## Data set on aluminium-doped crystals: change in volume per atom, substitution energy and distance to the site's neighbours

Calculated values of change in volume per atom, substitution energy and distance to the site's neighbours are given for 10 aluminium-doped crystals. All calculations were carried out in the unnamed plane-wave code at the r2SCAN level.

| crystal | crystal structure | defect | change in volume (%) | substitution energy (eV) | mean distance to neighbours (Å) |
|---|---|---|---|---|---|
| PbO2 | Pbcn | Al-doped, cell of 24 atoms | −4.184 | −3.5 | 1.9449 |
| HgS | P6_3mc | Al-doped, cell of 36 atoms | −0.826 | −2.0 | 2.2952 |
| InCd2AgS4 | I-42m | Al-doped, cell of 40 atoms | −1.458 | −1.3 | 2.2708 |
| GaInSe3 | R32 | Al-doped, cell of 30 atoms | −0.393 | −1.1 | 2.5885 |
| SnP | rock salt | Al-doped, cell of 32 atoms | −1.494 | −0.5 | 2.6389 |
| Sc2GeTe4 | I-4m2 | Al-doped, cell of 35 atoms | −0.417 | −0.2 | 2.8881 |
| BeSnAsP | Cc | Al-doped, cell of 32 atoms | 1.855 | 0.5 | 2.3988 |
| RuWSi | P-62m | Al-doped, cell of 27 atoms | 0.475 | 1.0 | 2.4116 |
| Ti3Ta2Si3 | Ama2 | Al-doped, cell of 32 atoms | 0.650 | 1.1 | 2.7603 |
| Ti5Si3 | P6_3/mcm | Al-doped, cell of 48 atoms | 0.549 | 1.4 | 2.7426 |

The smallest distance to the site's neighbours was calculated for Al-doped PbO2, 1.9449 Å, whereas Al-doped Sc2GeTe4 reaches the largest distance to the site's neighbours in the set, 2.8881 Å. When the crystals are compared in pairs, the one with the higher substitution energy usually also has the larger distance to the site's neighbours.

Compare Al-doped BeSnAsP and Al-doped GaInSe3: the substitution energy is higher for Al-doped BeSnAsP (0.5 eV against −1.1 eV), whereas the distance to the site's neighbours of Al-doped BeSnAsP is smaller (2.3988 Å against 2.5885 Å). This does not follow the tendency. Al-doped RuWSi and Al-doped SnP likewise depart from the tendency. The substitution energy of Al-doped RuWSi is higher (1.0 eV versus −0.5 eV), but its distance to the site's neighbours of 2.4116 Å is smaller than the 2.6389 Å obtained for Al-doped SnP. All defects are taken as neutral. Their energies are given for exchange of atoms with the pure elements.